## Results for crystals of space group R3c: mean nearest-neighbour distance, elastic constant C33 and formation energy

The mean nearest-neighbour distance, elastic constant C33 and formation energy of 13 crystals of space group R3c follow, all computed in MACE 0.3.16 with MACE-MPA-0.

\begin{tabular}{lrrr}
\hline
crystal & mean nearest-neighbour distance (Å) & C33 (GPa) & formation energy (eV/atom) \\
\hline
AlInSe3 & 2.60 & 95.0 & -0.59 \\
GaInSe3 & 2.52 & 50.9 & -0.42 \\
ZnSiSe3 & 2.40 & 36.2 & -0.24 \\
LiTaS3 & 2.37 & 93.3 & -0.93 \\
LuYO3 & 2.20 & 194.5 & -3.75 \\
NaBiO3 & 2.16 & 114.4 & -1.25 \\
GdGaO3 & 2.03 & 113.0 & -2.77 \\
ScTiO3 & 2.03 & 237.0 & -3.31 \\
TiIrO3 & 2.03 & 395.5 & -1.87 \\
YGaO3 & 2.03 & 121.2 & -2.80 \\
Ag3AsO3 & 2.01 & 122.2 & -0.63 \\
ScAlO3 & 1.93 & 249.0 & -3.39 \\
InBiC3N6 & 1.43 & 240.2 & 0.03 \\
\hline
\end{tabular}

A higher elastic constant C33 mostly comes with a smaller mean nearest-neighbour distance. Not every pair follows the rule. The elastic constant C33 of LuYO3 is higher than that of GdGaO3, 194.5 GPa against 113.0 GPa, yet its mean nearest-neighbour distance, 2.20 Å, is larger than that of GdGaO3, 2.03 Å.

A further exception involves TiIrO3 and Ag3AsO3. Of the two, TiIrO3 has the higher elastic constant C33 (395.5 GPa versus 122.2 GPa) and yet the larger mean nearest-neighbour distance (2.03 Å versus 2.01 Å). The elastic constant C33 is highest for TiIrO3, at 395.5 GPa, and lowest for ZnSiSe3, at 36.2 GPa.